Below are the maximum zone-centre phonon frequency without LO shift, volume per atom, minimum optical phonon frequency and effective electron mass of 15 crystals of four elements. None of these numbers are measured. They come from rVV10 calculations done in the unnamed code.

```
crystal     structure  max. phonon at Γ, no LO shift (cm⁻¹)  volume per atom (Å³)  min. optical phonon at Γ (cm⁻¹)  electron mass (mₑ)
H4CN2O       P2_12_12                                3476.1                 8.385                             96.8                0.84
H4C4NO           C2/c                                3126.2                 9.037                             66.0                2.16
H4CN2O        P-42_1m                                3472.3                 8.862                             38.6                0.74
H15C14SO          P-1                                3109.9                 9.195                             38.2                1.86
AlGaB2N4         Pmm2                                1289.6                11.264                             28.1                0.49
GaInSeS         P-6m2                                 300.5                26.473                             18.7                0.07
Pb4NClF4           Cm                                 555.1                22.349                             14.4                0.70
PbH9C3Cl       P2_1/m                                3132.7                11.578                             13.2                0.70
Ge4NClF4           Cm                                 684.5                20.184                             11.2                0.60
GeBiSbTe4        R-3m                                 156.4                33.230                            -25.1                0.13
SnH9C3I        P2_1/m                                3075.3                13.196                            -32.8                0.75
H4CSN2           Pnma                                3431.2                10.548                            -34.7                1.52
GeBi2Sb2S7       P3m1                                 262.7                25.148                            -45.5                0.22
Ga2B2AsN3        Pmm2                                1043.0                14.811                            -91.0                0.35
PbAs2Te2O2       R-3m                                 326.5                22.073                           -140.4                0.07
```

Crystals with a larger volume per atom tend to have a smaller effective electron mass, though this is a tendency rather than a strict rule. The trend does not hold everywhere. Pb4NClF4 has a larger volume per atom than Ga2B2AsN3 (22.349 Å³ vs. 14.811 Å³), and still its effective electron mass (0.70 mₑ) is larger than that of Ga2B2AsN3 (0.35 mₑ). Averaged over the 7 entries that contain carbon, the effective electron mass is 1.22 mₑ, compared with 0.33 mₑ for the remaining ones. H4C4NO and H4CN2O (P-42_1m) have nearly the same volume per atom (9.037 Å³ and 8.862 Å³), but their effective electron masses differ clearly, at 2.16 mₑ and 0.74 mₑ.

Keep in mind that the phonon table reports imaginary frequencies as negative values. A structure that has one is not stable in this form. One caveat: whether all of these crystals can be made is not something this kind of calculation answers, and some exist only on paper.